Band gap and effective hole mass of crystals that contain zirconium

Let's look at 16 crystals that contain zirconium. We use VASP with PBEsol to calculate their band gap and effective hole mass, and the table sums them up. The structures we start from come out of an earlier relaxation with PBE, not with the method used here. We work out the mean atomic mass from the formula, so it isn't a result of the calculations.

```json
[
  {"crystal": "Zr2Pb3O7", "structure": "I4/mmm", "band gap (eV)": 2.01, "mean atomic mass (u)": 76.34, "hole mass (mₑ)": 0.551},
  {"crystal": "MgZr4ZnO10", "structure": "Amm2", "band gap (eV)": 4.21, "mean atomic mass (u)": 38.41, "hole mass (mₑ)": 3.160},
  {"crystal": "ZrPtS4", "structure": "Imma", "band gap (eV)": 0.46, "mean atomic mass (u)": 69.09, "hole mass (mₑ)": 0.706},
  {"crystal": "Ba2ZrTiO6", "structure": "P4/mmm", "band gap (eV)": 2.14, "mean atomic mass (u)": 50.97, "hole mass (mₑ)": 1.222},
  {"crystal": "Zr2HfGeO8", "structure": "Imm2", "band gap (eV)": 2.03, "mean atomic mass (u)": 46.80, "hole mass (mₑ)": 1.849},
  {"crystal": "ZrHf3O8", "structure": "P2/m", "band gap (eV)": 3.64, "mean atomic mass (u)": 62.89, "hole mass (mₑ)": 1.997},
  {"crystal": "BaCaZr2O6", "structure": "I-42m", "band gap (eV)": 3.60, "mean atomic mass (u)": 45.59, "hole mass (mₑ)": 1.311},
  {"crystal": "ZrHfS4", "structure": "Pmmn", "band gap (eV)": 0.70, "mean atomic mass (u)": 66.33, "hole mass (mₑ)": 0.367},
  {"crystal": "Zr3Si3N8", "structure": "C2", "band gap (eV)": 1.57, "mean atomic mass (u)": 33.57, "hole mass (mₑ)": 1.387},
  {"crystal": "La2ZrPbO6", "structure": "R-3", "band gap (eV)": 2.53, "mean atomic mass (u)": 67.22, "hole mass (mₑ)": 0.909},
  {"crystal": "Zr2As3PS12", "structure": "Pm", "band gap (eV)": 0.91, "mean atomic mass (u)": 45.72, "hole mass (mₑ)": 0.874},
  {"crystal": "Li2ZrWO6", "structure": "R3", "band gap (eV)": 3.02, "mean atomic mass (u)": 38.49, "hole mass (mₑ)": 2.215},
  {"crystal": "ZrHfTi2O8", "structure": "Imm2", "band gap (eV)": 2.24, "mean atomic mass (u)": 41.12, "hole mass (mₑ)": 2.311},
  {"crystal": "NaZr2BiO6", "structure": "C2/m", "band gap (eV)": 3.22, "mean atomic mass (u)": 51.04, "hole mass (mₑ)": 1.731},
  {"crystal": "Zr3Ge3N8", "structure": "R3", "band gap (eV)": 1.10, "mean atomic mass (u)": 43.12, "hole mass (mₑ)": 1.415},
  {"crystal": "ZrHfSi2O8", "structure": "Pm", "band gap (eV)": 4.17, "mean atomic mass (u)": 37.82, "hole mass (mₑ)": 2.586}
]
```

If we scan the effective hole mass column, MgZr4ZnO10 comes out on top and ZrHfS4 ends up at the bottom. When the band gap goes up, the effective hole mass mostly goes up with it. Not every pair follows it. BaCaZr2O6 has a band gap of 3.60 eV and Zr2HfGeO8 one of 2.03 eV, but the effective hole mass of BaCaZr2O6 is 1.311 mₑ, which is smaller than the 1.849 mₑ of Zr2HfGeO8. Among these crystals, 3 contain sulfur. Their effective hole mass averages 0.649 mₑ, compared with 1.742 mₑ for the others.